Calculated values of effective hole mass and minimum direct gap are given for 7 crystals that contain selenium. All calculations were carried out in SIESTA 5.4.2 at the LDA level. Prior to these calculations, the structures had been relaxed using r2SCAN+rVV10.

| crystal | hole mass (mₑ) | minimum direct gap (eV) |
|---|---|---|
| W3Te4Se2 (P3m1) | 0.658 | 0.34 |
| W4Te7Se (Pm) | 1.280 | 0.85 |
| Sn8TeSe7 (Cm) | 0.394 | 0.88 |
| Mo4Te7Se (Cm) | 1.701 | 0.88 |
| WMo3Se8 (Imm2) | 0.901 | 1.32 |
| Ag2WSe4 (I-42m) | 0.718 | 1.38 |
| Se2C (Pa-3) | 1.214 | 2.57 |

The effective hole masses and minimum direct gaps in the table show no consistent connection. The 4 crystals that contain tellurium have a mean minimum direct gap of 0.74 eV, against 1.76 eV for the rest.